**Calculated defect formation energy and gap between filled and empty levels for point defects in crystals that contain thallium**

Here are defect formation energy and gap between filled and empty levels for 9 point defects in crystals that contain thallium. Every value was calculated with PBEsol, using Quantum ESPRESSO.

```
crystal,crystal structure,defect,defect formation energy (eV),gap between filled and empty levels (eV)
Tl3IBr2,P-6m2,"O interstitial, cell of 25 atoms",0.373,1.7
InTlSe2,I4/mcm,"Tl-on-In antisite, cell of 32 atoms",1.000,0.3
Ga2Tl2Te3Se,Fmm2,"Te vacancy (site 2 of 2), cell of 31 atoms",1.852,0.2
GaTlAsP,R3m,"As-on-Ga antisite, cell of 28 atoms",1.784,0.0
InTlN2,P3m1,"Tl-on-In antisite (site 2 of 2), cell of 32 atoms",1.691,0.0
AlTlF4,I4/mcm,"F vacancy (2-fold site), cell of 23 atoms",6.565,0.0
InTlS2,R-3m,"In vacancy, cell of 27 atoms",4.175,0.0
ZnGaTlO4,R3m,"Tl vacancy, cell of 27 atoms",6.207,0.0
AlTlSeS,R3m,"S vacancy, cell of 27 atoms",2.370,0.0
```

Of all entries, the F vacancy in AlTlF4 shows the highest defect formation energy, 6.565 eV, and the O interstitial in Tl3IBr2 the lowest, 0.373 eV. In general, a larger gap between filled and empty levels goes with a lower defect formation energy in this table. Not every crystal follows the trend. For the Te vacancy in Ga2Tl2Te3Se the gap between filled and empty levels is 0.2 eV, larger than the 0.0 eV of the Tl-on-In antisite in InTlN2, and still its defect formation energy (1.852 eV) is higher than that of the Tl-on-In antisite in InTlN2 (1.691 eV). Defect energies are for the neutral state, taking the pure elements as the source and sink of atoms.